Crystals of space group P1: volume per atom, transverse speed of sound and lattice parameter b

This table lists the volume per atom, transverse speed of sound and lattice parameter b of 8 crystals of space group P1. We calculate all values with SevenNet-0+D3(BJ) in SevenNet.

| crystal | volume per atom (Å³) | transverse speed of sound (km/s) | b (Å) |
|---|---|---|---|
| Mg4Si3GeN8 | 10.9 | 5.0 | 5.334 |
| ZnBe2Cd3O6 | 12.0 | 2.4 | 5.649 |
| ScInSiGeO7 | 12.4 | 3.4 | 5.480 |
| Ta5NbO15 | 13.1 | 2.7 | 7.195 |
| TaNb5O15 | 13.2 | 2.9 | 7.242 |
| ZnBe2Cd3S6 | 19.9 | 2.4 | 6.660 |
| Hf3TiSe8 | 21.6 | 1.8 | 6.343 |
| ZnBe2Cd3Se6 | 23.2 | 1.9 | 7.008 |

Crystals with a higher transverse speed of sound mostly have a smaller volume per atom. TaNb5O15 and ZnBe2Cd3O6 run against this tendency: TaNb5O15 has the higher transverse speed of sound (2.9 km/s against 2.4 km/s), yet its volume per atom is larger (13.2 Å³ against 12.0 Å³). Mg4Si3GeN8 has the highest transverse speed of sound in the table, at 5.0 km/s, and Hf3TiSe8 has the lowest, at 1.8 km/s. Averaged over the 3 crystals that contain cadmium, the transverse speed of sound comes to 2.2 km/s. The other crystals give a mean of 3.2 km/s.